Table of formation energy, transverse speed of sound and mean nearest-neighbour distance for crystals of space group P3m1 that contain germanium

The table lists 7 crystals of space group P3m1 that contain germanium with their formation energy, transverse speed of sound and mean nearest-neighbour distance. Every value comes from my PET-OMat-S calculations in UPET.

| crystal | formation energy (eV/atom) | transverse speed of sound (km/s) | mean nearest-neighbour distance (Å) |
|---|---|---|---|
| SiGe4Sn | 0.06 | 2.74 | 2.493 |
| Si5Ge5Pb2 | 0.20 | 2.50 | 2.457 |
| Si7GeC8 | -0.17 | 7.08 | 1.902 |
| Ge4SnPb | 0.14 | 2.06 | 2.613 |
| NiPtGe | -0.28 | 1.70 | 2.427 |
| Co2Ni2SiGe | -0.31 | 2.32 | 2.341 |
| FeCoRuGe | -0.14 | 2.76 | 2.482 |

There is a loose tendency for crystals with a higher formation energy to have a larger mean nearest-neighbour distance too. One case that goes against this is Si5Ge5Pb2 and SiGe4Sn: Si5Ge5Pb2 has the higher formation energy of the two (0.20 eV/atom against 0.06 eV/atom), yet its mean nearest-neighbour distance of 2.457 Å is smaller than the 2.493 Å of SiGe4Sn. Of all the crystals here, Si5Ge5Pb2 has the highest formation energy, 0.20 eV/atom, and Co2Ni2SiGe the lowest formation energy, -0.31 eV/atom.